Using SIESTA with PBE, we computed the density of states near the Fermi level and mean nearest-neighbour distance of 6 crystals of space group Pm. The table gives the values. The column for mean atomic mass came from the formula alone, not from the calculations.

<table>
<tr><th>crystal</th><th>mean atomic mass (u)</th><th>DOS within 0.2 eV of the Fermi level (states/eV per atom)</th><th>mean nearest-neighbour distance (Å)</th></tr>
<tr><td>Ti3VSi4</td><td>38.36</td><td>0.554</td><td>2.473</td></tr>
<tr><td>PdIr3Ge4</td><td>121.70</td><td>0.339</td><td>2.502</td></tr>
<tr><td>Ni2Pd4SiGe2</td><td>79.60</td><td>0.264</td><td>2.428</td></tr>
<tr><td>PdIr3Si3Ge</td><td>105.00</td><td>0.241</td><td>2.440</td></tr>
<tr><td>GeC</td><td>42.32</td><td>0.239</td><td>1.842</td></tr>
<tr><td>Ni3RuSi4</td><td>48.69</td><td>0.232</td><td>2.333</td></tr>
</table>

On the whole, the density of states near the Fermi level tended to be higher where the mean nearest-neighbour distance was larger. Comparing PdIr3Ge4 with Ti3VSi4 gave an exception. PdIr3Ge4 had a larger mean nearest-neighbour distance, 2.502 Å against 2.473 Å, and still a density of states near the Fermi level that was lower, 0.339 states/eV per atom against 0.554 states/eV per atom. The mean nearest-neighbour distance was largest for PdIr3Ge4 (2.502 Å) and smallest for GeC (1.842 Å).